Here is what I got for 11 films that contain cobalt. The table lists their density of states near the Fermi level and work function, all calculated with LDA in CP2K 2026.2. The crystal structures come from a prior PBEsol relaxation.

| crystal | crystal structure | film | DOS within 0.2 eV of the Fermi level (states/eV per atom) | work function (eV) |
|---|---|---|---|---|
| LaAl4Co(001) | Pmma | 20.8 Å | 0.342 | 3.368 |
| CoNiSi4(001) | C2/m | 12.9 Å | 0.367 | 5.151 |
| Co2NiSi6(11-20) | P-3m1 | 7.5 Å | 0.536 | 5.168 |
| CaCo2P2(100) | I4/mmm | 7.6 Å | 0.537 | 4.358 |
| CoNiSi2(110) | Pmm2 | 8.6 Å | 0.550 | 5.112 |
| CoSi2(110) | fluorite | 9.4 Å | 0.555 | 5.088 |
| CoNiB2(100) | Pmn2_1 | 8.9 Å | 0.560 | 5.497 |
| Al2CoCu(110) | P4/mmm | 6.0 Å | 0.589 | 4.885 |
| ZrCoNiSi2(100) | I-4m2 | 3.7 Å | 0.665 | 4.572 |
| V2CoSe4(010) | C2/m | 6.7 Å | 0.730 | 5.043 |
| TiCoNiSi2(100) | I-4m2 | 5.4 Å | 1.167 | 4.705 |

TiCoNiSi2(100) has the highest density of states near the Fermi level in the table at 1.167 states/eV per atom, and LaAl4Co(001) has the lowest density of states near the Fermi level at 0.342 states/eV per atom. In this set, the density of states near the Fermi level and the work function don't seem to be connected in any obvious way.